# Lattice parameter a, band gap, formation energy and density of crystals of space group P23

The table below holds 7 crystals of space group P23. Its columns give the lattice parameter a, band gap, formation energy and density. The values come from calculations with PBEsol in VASP 6.6.1. Keep in mind that PBEsol usually underestimates band gaps relative to measurement.

| crystal | a (Å) | band gap (eV) | formation energy (eV/atom) | density (g/cm³) |
|---|---|---|---|---|
| Au6AsPO8 | 6.074 | 0.000 | -0.382 | 10.49 |
| Ag6SbAsO8 | 6.151 | 0.000 | -0.583 | 6.94 |
| Ag6AsPO8 | 6.035 | 0.000 | -0.851 | 6.66 |
| Cu6AsPO8 | 5.590 | 0.000 | -0.857 | 5.85 |
| In6AsPO8 | 6.548 | 0.223 | -1.187 | 5.46 |
| Na6AsPO8 | 5.997 | 3.337 | -1.952 | 2.86 |
| Li6AsPO8 | 5.409 | 4.408 | -2.123 | 2.89 |

The formation energy and the density tend to go together. A higher formation energy mostly comes with a higher density. One exception is Na6AsPO8 against Li6AsPO8. Na6AsPO8 has the higher formation energy (-1.952 eV/atom against -2.123 eV/atom). Yet its density is lower: 2.86 g/cm³ against 2.89 g/cm³. Au6AsPO8 has the highest density here, 10.49 g/cm³. Na6AsPO8 has the lowest, 2.86 g/cm³. Down one group, in the series Cu6AsPO8 5.85 g/cm³, Ag6AsPO8 6.66 g/cm³, Au6AsPO8 10.49 g/cm³, the density increases steadily.